What follows is a table of 10 films with (110) faces that contain nickel. The surface energy and mean nearest-neighbour distance given for each were calculated in UPET with PET-OMat-S.

```
crystal          crystal structure   film  surface energy (J/m²)  mean nearest-neighbour distance (Å)
Fe2Ni3Ru(110)               P4/mmm  7.1 Å                  2.438                                 2.46
Li2InNi(110)                 F-43m  8.7 Å                  0.889                                 2.59
FeCoNi2(110)                  P4mm  6.9 Å                  2.468                                 2.43
NiRu3(110)                    Pmmm  4.3 Å                  2.116                                 2.51
NiPtSi(110)                  I-4m2  7.8 Å                  1.477                                 2.36
VNiP(110)             half-Heusler  5.7 Å                  1.264                                 2.31
HfTiNi2Sn2(110)             Pmn2_1  7.6 Å                  1.916                                 2.51
Cd2Ni3Sn2(110)                C2/m  8.0 Å                  0.911                                 2.52
CoNiSe4(110)                  P2/m  8.7 Å                  0.320                                 2.37
VNi4Mo(110)                   C2/m  9.8 Å                  2.854                                 2.46
```

The mean nearest-neighbour distance spans a range from 2.31 Å for VNiP(110) up to 2.59 Å for Li2InNi(110). For the crystals at hand, the surface energy does not follow the mean nearest-neighbour distance in any recognisable way. A similar mean nearest-neighbour distance does not mean a similar surface energy, as NiPtSi(110) and CoNiSe4(110) show. Their mean nearest-neighbour distance is 2.36 Å and 2.37 Å, their surface energy 1.477 J/m² and 0.320 J/m².